Crystals of space group P4mm: minimum optical phonon frequency and mean nearest-neighbour distance

This data set contains 8 crystals of space group P4mm. For each, SevenNet with SevenNet-0 provides the calculated minimum optical phonon frequency and mean nearest-neighbour distance.

```
crystal     min. optical phonon at Γ (cm⁻¹)  mean nearest-neighbour distance (Å)
MnAlInCu                               79.9                               2.6414
Fe2Co2NiPt                             78.8                               2.4704
Ca2Al3As3                              35.7                               2.7820
Sr2ZrSnO6                              28.2                               2.2107
PbZrO3                                -50.5                               2.1564
ZrHfPb2O6                             -52.0                               2.1552
ZrHfSn2O6                            -102.4                               2.0953
ZrHfGe2O6                            -262.6                               2.0485
```

- The minimum optical phonon frequency and the mean nearest-neighbour distance tend to rise together: a higher minimum optical phonon frequency usually comes with a larger mean nearest-neighbour distance.
- MnAlInCu breaks the pattern relative to Ca2Al3As3. Its minimum optical phonon frequency is higher (79.9 cm⁻¹ against 35.7 cm⁻¹), while its mean nearest-neighbour distance is smaller (2.6414 Å against 2.7820 Å).
- The mean minimum optical phonon frequency is -139.0 cm⁻¹ among the 3 crystals that contain hafnium and 34.4 cm⁻¹ among the others.
- The minimum optical phonon frequency ranges from -262.6 cm⁻¹ for ZrHfGe2O6 to 79.9 cm⁻¹ for MnAlInCu.
- The minimum optical phonon frequency rises steadily as one element moves down its group: ZrHfGe2O6 -262.6 cm⁻¹, ZrHfSn2O6 -102.4 cm⁻¹, ZrHfPb2O6 -52.0 cm⁻¹.

Read each negative frequency in the table as an imaginary one. It indicates that the structure is not stable in this form.